For 14 crystals that contain indium, I calculated the effective hole masses with mBJ in VASP 6.6.1. The results are in the table below. All structures had first been relaxed with r2SCAN, and the calculations were made on those. The mean atomic mass follows from the formula alone and was not calculated.

<table>
<tr><th>crystal</th><th>hole mass (mₑ)</th><th>mean atomic mass (u)</th></tr>
<tr><td>In2TeSe (Fmmm)</td><td>0.362</td><td>109</td></tr>
<tr><td>KInTe2 (I4/mcm)</td><td>0.749</td><td>102</td></tr>
<tr><td>In2SbP (P-4m2)</td><td>0.115</td><td>96</td></tr>
<tr><td>Al2InSb3 (Imm2)</td><td>0.205</td><td>89</td></tr>
<tr><td>In4SbP3 (P-43m)</td><td>0.178</td><td>84</td></tr>
<tr><td>AlIn3SbAsP2 (Cm)</td><td>0.226</td><td>79</td></tr>
<tr><td>AlInSe3 (R-3)</td><td>0.639</td><td>76</td></tr>
<tr><td>NbInPb2O6 (P4/mmm)</td><td>0.746</td><td>72</td></tr>
<tr><td>ScGa2In3N6 (C2/m)</td><td>0.694</td><td>51</td></tr>
<tr><td>Y3AlInN5 (Cm)</td><td>1.065</td><td>48</td></tr>
<tr><td>AlIn3O6 (Cm)</td><td>1.592</td><td>47</td></tr>
<tr><td>AlGa3InN5 (Cm)</td><td>0.669</td><td>42</td></tr>
<tr><td>ScInO3 (R32)</td><td>1.711</td><td>42</td></tr>
<tr><td>Sc3AlIn2N6 (C2/m)</td><td>0.754</td><td>40</td></tr>
</table>

There is a general tendency for the mean atomic mass to be lower where the effective hole mass is larger. For KInTe2 and AlIn3SbAsP2 the tendency is reversed. The effective hole mass is 0.749 mₑ for KInTe2 and 0.226 mₑ for AlIn3SbAsP2, while the mean atomic mass is 102 u and 79 u, so that the mean atomic mass of KInTe2 is higher despite its larger effective hole mass. Comparing In2TeSe with In4SbP3 gives a further counterexample: the effective hole mass is 0.362 mₑ for In2TeSe and 0.178 mₑ for In4SbP3, whereas the mean atomic mass is 109 u for In2TeSe and 84 u for In4SbP3, so the mean atomic mass of In2TeSe is higher despite its larger effective hole mass.